## Computed Debye temperature, shear modulus and longitudinal speed of sound of crystals that contain strontium

The table below gives the Debye temperature, shear modulus and longitudinal speed of sound of 14 crystals that contain strontium, all calculated with MACE-MPA-0 in MACE 0.3.16.

| crystal | structure | elastic Debye temperature (K) | shear modulus (GPa) | longitudinal speed of sound (km/s) |
|---|---|---|---|---|
| SrHf2PbS6 | Amm2 | 244 | 26.4 | 3.873 |
| Sr2NbRuO6 | C2/m | 400 | 46.7 | 6.032 |
| Sr2TaAlO6 | P4/mmm | 565 | 100.6 | 6.795 |
| SrSc2NbO6 | Pmc2_1 | 501 | 59.4 | 6.808 |
| SrEu3O4 | Pm-3m | 363 | 59.6 | 4.721 |
| Ba2Na3SrP3 | Amm2 | 281 | 23.2 | 4.413 |
| BaSrCa2Sb2O | Imm2 | 240 | 22.7 | 3.888 |
| BaSrCd2As4O14 | P1 | 313 | 26.4 | 4.352 |
| BaSrBiSb5 | P4/mmm | 126 | 9.6 | 2.846 |
| BaSrHf2O6 | Cmmm | 471 | 94.0 | 5.994 |
| BaSr2Ti2SnO9 | P3m1 | 574 | 95.3 | 7.075 |
| BaSr2CaSb2O | I4mm | 228 | 21.9 | 3.723 |
| Sr3SiO | Pm-3m | 333 | 35.6 | 4.830 |
| SrTaZn4Sb4 | P2/m | 186 | 18.4 | 3.427 |

Sr2TaAlO6 has the highest shear modulus in the table (100.6 GPa). The lowest shear modulus belongs to BaSrBiSb5 (9.6 GPa). As a tendency, a higher shear modulus goes with a higher Debye temperature.

SrHf2PbS6 and Ba2Na3SrP3 go against this. The shear modulus of SrHf2PbS6 is higher (26.4 GPa against 23.2 GPa), but its Debye temperature is lower (244 K against 281 K). Of the crystals, 4 contain antimony. Their mean shear modulus is 18.1 GPa, that of the others 56.7 GPa. Calculations of this kind do not show whether all of these crystals can be made, and some of them exist only on paper.